## Table of mean nearest-neighbour distance and elastic constant C12: crystals with the spinel structure

Using MACE and MACE-MPA-0, the mean nearest-neighbour distance and elastic constant C12 were calculated for 7 crystals with the spinel structure. The results are tabulated below.

```
crystal   mean nearest-neighbour distance (Å)  C12 (GPa)
Lu2HgS4                                  2.64       51.0
Co2CuTe4                                 2.56       51.0
MgAl2O4                                  1.94      146.6
MgIr2O4                                  2.05      130.8
La2CdS4                                  2.72       44.1
Sc2ZnO4                                  2.07      124.6
Hf2SiN4                                  1.92      168.1
```

The largest mean nearest-neighbour distance in the table belongs to La2CdS4 (2.72 Å), and the smallest to Hf2SiN4 (1.92 Å). There is a general tendency for the mean nearest-neighbour distance to decrease as the elastic constant C12 increases, with some departures from it.